Maximum atomic spin moment and maximum gap near the Fermi level for a set of silicon vacancies

Listed are 12 silicon vacancies together with their maximum atomic spin moment and maximum gap near the Fermi level. The numbers come from calculations with r2SCAN, run in VASP. The crystal structures were relaxed beforehand with PBE, a different method from the one used for the values here.

```
crystal	crystal structure	defect	max. spin moment of an atom (μB)	max. gap near the Fermi level (eV)
Si4GeSnN8	Pm	Si vacancy (site 1 of 4), cell of 27 atoms	0.6	1.255
SnSiO4	C222_1	Si vacancy, cell of 23 atoms	0.9	1.605
Si3Ge3N8	Pm	Si vacancy (site 1 of 3), cell of 27 atoms	0.4	2.148
Si2GeN4	Pm	Si vacancy (site 1 of 4), cell of 27 atoms	0.7	2.598
HfSiO4	Cmmm	Si vacancy, cell of 23 atoms	0.6	2.676
SiGeO4	P2/c	Si vacancy, cell of 23 atoms	0.6	3.009
Si5GeN8	Pm	Si vacancy (site 4 of 5), cell of 27 atoms	0.7	3.238
Si3N4	I-43d	Si vacancy, cell of 27 atoms	0.5	3.322
Si3GeO8	Cmmm	Si vacancy (site 1 of 2), cell of 23 atoms	0.5	3.824
SiO2	P4_12_12	Si vacancy, cell of 23 atoms	0.8	3.947
HfSi3O8	P2	Si vacancy (site 3 of 3), cell of 23 atoms	0.5	4.517
Si5P6O25	R-3	Si vacancy (site 3 of 3), cell of 35 atoms	0.7	5.311
```

- In this table the maximum atomic spin moment and the maximum gap near the Fermi level show no clear relation to each other.
- The maximum gap near the Fermi level spans a range from 1.255 eV for the Si vacancy in Si4GeSnN8 up to 5.311 eV for the Si vacancy in Si5P6O25, which mark the smallest and largest values in the set.
- If you separate out the 7 crystals that contain oxygen, their mean maximum gap near the Fermi level comes to 3.556 eV. The remaining crystals have a mean of 2.512 eV.